Calculations with PBEsol in the unnamed plane-wave code provided the surface energy, mean nearest-neighbour distance and work function for the 16 films with (110) faces in the following table.

```
crystal         crystal structure    film  surface energy (J/m²)  mean nearest-neighbour distance (Å)  work function (eV)
NiSi(110)                    Pnma   5.6 Å                   2.26                               2.1902               4.761
MnCoNiPt(110)                Pmm2   6.4 Å                   2.08                               2.4633               5.033
Nb5CN4(110)                  I4/m   4.9 Å                   1.99                               2.0861               3.509
TaAlCu2(110)               P4/mmm   4.0 Å                   1.90                               2.5220               4.294
WO2(110)                 P4_2/mnm  14.0 Å                   1.72                               1.9518               5.205
RuO2(110)                    Pa-3   3.4 Å                   1.62                               1.8752               5.197
ThPdSn(110)          half-Heusler   7.1 Å                   1.48                               2.8101               3.570
LiMnPd2(110)              Heusler   8.5 Å                   1.45                               2.5710               4.176
GaPt(110)                   P2_13  10.4 Å                   1.43                               2.5219               4.757
GdCd(110)               CsCl type  21.0 Å                   1.01                               3.1930               3.478
IrRuSi2(110)               P4/mmm  14.8 Å                   0.87                               2.4624               4.899
ReMoTe2S2(110)               Imm2   5.0 Å                   0.63                               2.4519               4.772
Li(110)                       fcc   6.1 Å                   0.56                               2.9866               3.053
LaBi2(110)                   Cmce   4.6 Å                   0.52                               3.1029               4.077
Na3Bi(110)                  Fm-3m  16.1 Å                   0.36                               3.1968               3.331
Cu4SeO(110)                 P-43m   9.9 Å                   0.21                               1.9685               5.119
```

The work function ranges from 3.053 eV for Li(110) to 5.205 eV for WO2(110). On the whole, the work function runs against the mean nearest-neighbour distance, with a larger mean nearest-neighbour distance usually accompanied by a smaller work function. One case against the tendency: GaPt(110), with a larger mean nearest-neighbour distance than Nb5CN4(110) (2.5219 Å against 2.0861 Å), has a work function of 4.757 eV, which is larger than the 3.509 eV of Nb5CN4(110). In the data for MnCoNiPt(110) and NiSi(110), too, the tendency does not hold. The mean nearest-neighbour distance is larger for MnCoNiPt(110) (2.4633 Å) than for NiSi(110) (2.1902 Å), yet the work function of MnCoNiPt(110) is larger, with 5.033 eV against 4.761 eV. Split by whether they contain oxygen, the crystals give mean values of work function of 5.174 eV for the 3 that do and 4.132 eV for those that do not.